# Results for point defects in crystals that contain zinc: defect formation energy, gap between filled and empty levels, maximum shift of a host atom and outward shift of the neighbours

We calculate defect formation energy, gap between filled and empty levels, maximum shift of a host atom and outward shift of the neighbours for 10 point defects in crystals that contain zinc with r2SCAN, using the unnamed plane-wave code, and list them below.

```
crystal	crystal structure	defect	defect formation energy (eV)	gap between filled and empty levels (eV)	max. shift of a host atom (Å)	mean outward shift of neighbours (Å)
Zn2SeS	R3m	Zn vacancy (next to 1 S and 3 Se), cell of 27 atoms	3.84	0.0	0.164	-0.1
ZnSnP2	P-4m2	Zn-on-Sn antisite, cell of 32 atoms	1.16	0.0	0.135	-0.1
ZnCdHg2Te4	I-4	Cd-on-Zn antisite, cell of 32 atoms	0.05	0.4	0.152	0.1
Zn2TeSe	P-4m2	Te vacancy, cell of 31 atoms	3.16	1.8	0.841	-0.1
MgZn6Te7	R3m	Zn vacancy (site 5 of 6), cell of 41 atoms	2.69	0.0	0.142	-0.1
Zn3CdHg3Te7	R3m	Hg-on-Zn antisite (site 3 of 3), cell of 42 atoms	0.64	0.3	0.152	0.1
InGaZnO4	R3m	Ga-on-Zn antisite, cell of 28 atoms	0.06	0.0	0.105	-0.1
Zn4SeS3	P-43m	Se vacancy, cell of 31 atoms	3.94	2.4	0.370	-0.4
Zn2BeTeSe2	P3m1	Zn-on-Te antisite, cell of 24 atoms	4.50	0.2	0.152	0.1
Mg2ZnO3	P2/m	Zn-on-Mg antisite (site 3 of 3), cell of 48 atoms	2.86	3.1	0.026	0.0
```

Sorted by maximum shift of a host atom, the crystals show no clear pattern in gap between filled and empty levels. Each defect is neutral. Atoms removed or added are exchanged with the pure elements.